## Point defects in crystals that contain sulfur: substitution energy and distance to the site's neighbours

The table lists substitution energy and distance to the site's neighbours for 20 point defects in crystals that contain sulfur. All values were calculated with LDA in CP2K.

```
crystal	crystal structure	defect	substitution energy (eV)	mean distance to neighbours (Å)
SnPb3S4	Cmmm	In-doped, cell of 32 atoms	0.328	2.8866
GeS	R3m	P-doped, cell of 32 atoms	0.955	2.5865
MoSeS	C2/m	Te-doped, cell of 24 atoms	1.544	2.6850
Mo4Te5S3	Pm	As-doped, cell of 24 atoms	1.883	2.5214
Sn2SeS3	P3m1	Ga-doped, +1% biaxial strain in the (0001) plane, cell of 24 atoms	0.420	2.5099
TiSnS4	P-3m1	As-doped, −1.2% biaxial strain in the (0001) plane, cell of 24 atoms	2.015	2.5612
Al2CdS4	spinel	Si-doped, cell of 28 atoms	2.509	2.4137
TeS3	Im-3m	P-doped, cell of 32 atoms	-0.451	2.4731
Mo2TeSe2S	P3m1	Bi-doped, +1.6% biaxial strain in the (0001) plane, cell of 24 atoms	1.278	2.8516
ZnPbS2	R-3m	In-doped, −4.5% biaxial strain in the (0001) plane, cell of 32 atoms	0.053	2.4285
CdZnS2	P3m1	Br-doped, cell of 36 atoms	1.211	2.7196
ZnHgTeS	Pmm2	Sb-doped, cell of 32 atoms	1.007	2.6159
ZrSnS4	P2/m	As-doped, cell of 24 atoms	2.184	2.7961
CuAsS	Pnma	Br-doped, cell of 24 atoms	0.679	2.5807
Cu3TeS3Cl	R3m	Br-doped, cell of 32 atoms	0.301	2.5448
ZrSnSe3S	P3m1	P-doped, cell of 24 atoms	2.341	2.5550
Cd3Se2S	P-3m1	Sb-doped, cell of 24 atoms	1.909	2.8475
GeSb2Te2S2	R3m	Si-doped, cell of 28 atoms	-0.044	2.6456
Sb2AsS2	C2/m	Ge-doped, cell of 30 atoms	0.689	2.6040
Cu2HgGeS4	Pmn2_1	In-doped, cell of 32 atoms	-0.039	2.4361
```

Substitution energy ranges from −0.451 eV for P-doped TeS3 to 2.509 eV for Si-doped Al2CdS4. In this table, substitution energy and distance to the site's neighbours show no clear relation. Split the table by whether the crystals contain cadmium. The 3 that do have a mean substitution energy of 1.876 eV. The others average 0.891 eV. All defects are neutral. Energies refer to exchange of atoms with the pure elements.